For 8 crystals that contain vanadium the table gives bulk modulus and elastic constant C44. The numbers were calculated with SevenNet-0, run in SevenNet.

| crystal | structure | bulk modulus (GPa) | C44 (GPa) |
|---|---|---|---|
| VMo7N8 | P3m1 | 349.41 | 128.18 |
| Ta3VC4 | Pm-3m | 335.71 | 83.37 |
| Ta2VN3 | P-6m2 | 326.69 | 73.34 |
| TiTaVN3 | P-6 | 262.72 | 56.99 |
| TaV2Co6Ni3 | R-3m | 221.97 | 51.21 |
| Ti2V2Mn2FeCo | P4mm | 210.52 | 18.72 |
| VMnAlCo | F-43m | 170.66 | 18.15 |
| VAg3 | Cu3Au type | 107.49 | 41.61 |

VMo7N8 has the highest bulk modulus in the table, 349.41 GPa, while VAg3 has the lowest, 107.49 GPa. As the elastic constant C44 goes up, the bulk modulus mostly goes up with it. Take VAg3 and Ti2V2Mn2FeCo: the elastic constant C44 is higher for VAg3 (41.61 GPa against 18.72 GPa), but the bulk modulus is lower (107.49 GPa against 210.52 GPa).